## Mean nearest-neighbour distance and effective electron mass in a set of crystals that contain caesium

Using GPAW with PBEsol, the mean nearest-neighbour distance and effective electron mass of 14 crystals that contain caesium were calculated, and they are listed in the following table.

```
crystal                     mean nearest-neighbour distance (Å)  electron mass (mₑ)
CsGeCl3 (cubic perovskite)                                 2.81               0.121
Cs3Bi (Fm-3m)                                              3.98               0.123
Cs2Au2I5Cl (I4mm)                                          2.89               0.161
CsBiSe2 (R-3m)                                             3.11               0.168
Cs2Tl2I3Cl3 (R3m)                                          2.99               0.238
CsCdP (P4/nmm)                                             2.97               0.267
CsBa2AsBr2 (P-6m2)                                         3.38               0.284
CsCu2Br3 (Cmcm)                                            2.63               0.308
CsSnAs (P6_3mc)                                            2.99               0.339
Cs2LiGaCl6 (Fm-3m)                                         2.64               0.485
Cs2HgCl4 (P2_1)                                            2.76               0.627
Cs2S3 (Cmc2_1)                                             2.61               0.647
CsKPtF6 (F-43m)                                            2.20               2.276
Cs2SiS4 (C2/m)                                             2.49               3.131
```

The largest effective electron mass belongs to Cs2SiS4, at 3.131 mₑ, while CsGeCl3 has the smallest, at 0.121 mₑ. The effective electron mass and the mean nearest-neighbour distance tend to move in opposite directions: a larger effective electron mass usually goes with a smaller mean nearest-neighbour distance.

CsBa2AsBr2 and CsGeCl3 break the pattern. The effective electron mass is 0.284 mₑ for CsBa2AsBr2 and 0.121 mₑ for CsGeCl3, yet the mean nearest-neighbour distance of CsBa2AsBr2, 3.38 Å, is larger than the 2.81 Å of CsGeCl3. Although CsGeCl3 and Cs3Bi are close in effective electron mass (0.121 mₑ against 0.123 mₑ), their mean nearest-neighbour distances are clearly apart: 2.81 Å for CsGeCl3 and 3.98 Å for Cs3Bi.

The results say nothing about whether each crystal can be made. Some of them have been described only on paper.